# Calculated band gap and effective hole mass across crystals of two elements

Here we have 12 crystals of two elements. Their band gap and effective hole mass were computed with PBEsol, using FLEUR MaX-R8.1. For the structures, we relied on a prior relaxation with r2SCAN.

```json
[
  {"crystal": "CdTe (zinc blende)", "band gap (eV)": 0.6, "hole mass (mₑ)": 0.127},
  {"crystal": "SiGe (zinc blende)", "band gap (eV)": 0.5, "hole mass (mₑ)": 0.146},
  {"crystal": "Na3Sb (P6_3/mmc)", "band gap (eV)": 0.4, "hole mass (mₑ)": 0.177},
  {"crystal": "AlAs (zinc blende)", "band gap (eV)": 1.3, "hole mass (mₑ)": 0.232},
  {"crystal": "MgSe (rock salt)", "band gap (eV)": 1.8, "hole mass (mₑ)": 0.340},
  {"crystal": "Li3Sb (P6_3/mmc)", "band gap (eV)": 0.5, "hole mass (mₑ)": 0.428},
  {"crystal": "SiC (zinc blende)", "band gap (eV)": 1.2, "hole mass (mₑ)": 0.492},
  {"crystal": "AgCl (rock salt)", "band gap (eV)": 0.7, "hole mass (mₑ)": 0.678},
  {"crystal": "CaO (rock salt)", "band gap (eV)": 3.6, "hole mass (mₑ)": 0.828},
  {"crystal": "KI (rock salt)", "band gap (eV)": 3.8, "hole mass (mₑ)": 1.036},
  {"crystal": "BeO (P4_2/mnm)", "band gap (eV)": 7.1, "hole mass (mₑ)": 1.246},
  {"crystal": "CsF (rock salt)", "band gap (eV)": 5.3, "hole mass (mₑ)": 1.929}
]
```

Looking at the effective hole mass, CsF sits at the top with 1.929 mₑ, while CdTe is at the bottom with 0.127 mₑ. The band gap and the effective hole mass move in the same direction for most of these crystals, with a larger band gap generally meaning a larger effective hole mass.

The tendency does not hold for MgSe compared with AgCl. Although the band gap of MgSe is larger, at 1.8 eV against 0.7 eV, its effective hole mass of 0.340 mₑ is smaller than the 0.678 mₑ of AgCl. The same thing happens with CdTe and Na3Sb. Here CdTe has the larger band gap, 0.6 eV against 0.4 eV, yet its effective hole mass is smaller: 0.127 mₑ for CdTe and 0.177 mₑ for Na3Sb.